Maximum gap near the Fermi level and defect formation energy computed for phosphorus interstitials in crystals that contain phosphorus

The table lists maximum gap near the Fermi level and defect formation energy for 6 phosphorus interstitials in crystals that contain phosphorus, calculated with PBEsol in Quantum ESPRESSO.

| crystal | crystal structure | defect | max. gap near the Fermi level (eV) | defect formation energy (eV) |
|---|---|---|---|---|
| Ga2AsP | R3m | P interstitial, cell of 33 atoms | 0.462 | 3.50 |
| Cd2PI | P3m1 | P interstitial, cell of 37 atoms | 0.275 | 1.25 |
| InP | zinc blende | P interstitial, cell of 33 atoms | 0.533 | 3.55 |
| GaP | zinc blende | P interstitial, cell of 33 atoms | 0.805 | 4.69 |
| Cd2AsP3 | C2 | P interstitial, cell of 25 atoms | 0.371 | 1.71 |
| NaPdPSe4 | I4/mcm | P interstitial, cell of 29 atoms | 0.493 | 0.96 |

Crystals with a larger maximum gap near the Fermi level mostly have a higher defect formation energy as well. The trend breaks for the P interstitial in NaPdPSe4 and the P interstitial in Cd2AsP3. Although the maximum gap near the Fermi level of the P interstitial in NaPdPSe4 is larger, at 0.493 eV against 0.371 eV, its defect formation energy of 0.96 eV is lower than the 1.71 eV of the P interstitial in Cd2AsP3. The defects are neutral. Their energies are for atoms exchanged with the pure elements.